## Change in volume per atom and distance to the site's neighbours for a set of point defects in crystals that contain titanium

For 12 point defects in crystals that contain titanium we computed the change in volume per atom and distance to the site's neighbours at the GFN1-xTB level in tblite. The results are given in the following table.

```
crystal  crystal structure                      defect  change in volume (%)  mean distance to neighbours (Å)
TiS                WC type  Cl-doped, cell of 54 atoms                   3.0                             2.82
TiS2                 Fd-3m  Se-doped, cell of 48 atoms                   0.2                             2.50
Ti4C3                 R-3m  Cd-doped, cell of 28 atoms                  -3.4                             2.46
Ti4GeC3              P-43m   P-doped, cell of 32 atoms                  -1.8                             2.39
Ti6CN5                C2/m  Se-doped, cell of 24 atoms                   7.3                             2.39
Ti4CN3                Pmmm                    8.33% Cl                   4.3                             2.33
Ti2C                 Fd-3m                       25% S                   7.2                             2.31
TiN              rock salt                       25% S                  18.9                             2.22
Ti2CN                 Imm2                       25% O                   0.6                             2.21
TiVCN                  R3m  Hf-doped, cell of 28 atoms                   1.2                             2.19
Ti5C2N3               C2/m                     16.7% B                   1.8                             2.15
TiO                  P-62m  Zr-doped, cell of 36 atoms                   0.2                             2.13
```

Looking at the distance to the site's neighbours, Cl-doped TiS comes out on top with 2.82 Å, and Zr-doped TiO comes last with 2.13 Å. We see no clear link between the change in volume per atom and the distance to the site's neighbours for these crystals. Among the 6 crystals that contain nitrogen, the mean distance to the site's neighbours comes to 2.25 Å. The other crystals reach a mean of 2.44 Å.